Here are calculated values for 11 crystals of space group P-3m1, covering volume per atom and density, obtained with MACE-MPA-0 using MACE 0.3.16. Unlike the other columns, the mean atomic mass is simply worked out from the formula.

| crystal | volume per atom (Å³) | density (g/cm³) | mean atomic mass (u) |
|---|---|---|---|
| Ta2CN | 10.965 | 14.687 | 97.0 |
| Mn3Ga2InNi6 | 12.890 | 8.279 | 64.3 |
| CoIr | 13.016 | 16.020 | 125.6 |
| CoNiAs2 | 14.198 | 7.820 | 66.9 |
| ZnAg2SnO4 | 14.522 | 6.630 | 58.0 |
| Sb2O3 | 14.525 | 6.665 | 58.3 |
| Al7InP8 | 16.856 | 3.396 | 34.5 |
| CrAuS2 | 17.433 | 7.456 | 78.3 |
| TiAu | 17.790 | 11.427 | 122.4 |
| Zn3Se2S | 18.355 | 5.822 | 64.4 |
| Mg3SeS2 | 18.736 | 3.191 | 36.0 |

Looking at the volume per atom, the extremes are Mg3SeS2 at 18.736 Å³ and Ta2CN at 10.965 Å³. Crystals with a larger volume per atom tend to have a lower density, though the trend is not strict. One pair that goes against the trend is TiAu and ZnAg2SnO4. The volume per atom is 17.790 Å³ for TiAu and 14.522 Å³ for ZnAg2SnO4, while the density is 11.427 g/cm³ and 6.630 g/cm³, so the density of TiAu is higher despite its larger volume per atom. Although TiAu has the larger volume per atom, it is the denser of the two because its atoms are heavier on average, 122.4 u against 58.0 u for ZnAg2SnO4. Since density is mean atomic mass divided by volume per atom, that difference in mass accounts for it.